The band gap, electron affinity and ionisation energy of sheets that contain selenium

We calculate the band gap, electron affinity and ionisation energy of 8 sheets that contain selenium with r2SCAN, using GPAW 26.7.0, and collect the values in the table below. The crystal structures come from an earlier relaxation with PBE+D3(BJ).

```
crystal                     form  band gap (eV)  electron affinity (eV)  ionisation energy (eV)
SnSe2       parallel, Se over Se           0.96                    5.30                    6.25
HfSe2                   3 layers           0.72                    5.07                    5.79
MoSe2       parallel, Se over Se           1.52                    3.97                    5.49
Bi2Se3                  2 layers           0.73                    5.03                    5.76
PtSe2    turned 180°, Se over Se           1.04                    4.59                    5.63
GaSe                    4 layers           1.60                    3.90                    5.50
WSe2                single layer           1.79                    3.48                    5.28
InSe        parallel, Se over Se           1.61                    4.42                    6.03
```

The band gap is largest for WSe2, at 1.79 eV, and smallest for HfSe2, at 0.72 eV. On the whole, the band gap falls as the electron affinity rises, with some exceptions. Compared with HfSe2, SnSe2 has a larger electron affinity, 5.30 eV against 5.07 eV, but a band gap that is larger, 0.96 eV against 0.72 eV.